Mean nearest-neighbour distance, surface energy and work function across films that contain silicon

Below are the mean nearest-neighbour distance, surface energy and work function of 11 films that contain silicon, each calculated with PBEsol using VASP.

| crystal | crystal structure | film | mean nearest-neighbour distance (Å) | surface energy (J/m²) | work function (eV) |
|---|---|---|---|---|---|
| Si4SnC(100) | Imm2 | 5.4 Å | 2.1382 | 1.0 | 4.920 |
| VCoSi(110) | half-Heusler | 7.6 Å | 2.2477 | 3.0 | 4.489 |
| CoNiSiGe(001) | P2_1/m | 11.7 Å | 2.2803 | 1.9 | 4.483 |
| NiRuSi4(11-20) | R-3m | 5.8 Å | 2.3187 | 1.5 | 4.780 |
| TiNiSi(100) | Pnma | 12.2 Å | 2.3615 | 2.9 | 4.768 |
| W2MoSi6(110) | Fmmm | 3.9 Å | 2.3844 | 2.8 | 4.994 |
| PtSi(001) | Pnma | 11.9 Å | 2.4048 | 1.7 | 4.767 |
| NdRh2Si2(100) | I4/mmm | 6.0 Å | 2.4981 | 2.0 | 4.099 |
| Ta2Si(101) | I4/mcm | 5.8 Å | 2.5562 | 2.9 | 3.995 |
| ZrWSi(010) | Ima2 | 9.4 Å | 2.5612 | 2.9 | 3.479 |
| CaSi(001) | Cmcm | 5.8 Å | 2.7232 | 1.0 | 3.529 |

Crystals with a larger mean nearest-neighbour distance mostly have a smaller work function, though not in every case. Compare W2MoSi6(110) with VCoSi(110): W2MoSi6(110) has the larger mean nearest-neighbour distance (2.3844 Å versus 2.2477 Å), but a work function (4.994 eV) that is larger than that of VCoSi(110) (4.489 eV). The largest work function in the table belongs to W2MoSi6(110), at 4.994 eV, and the smallest to ZrWSi(010), at 3.479 eV.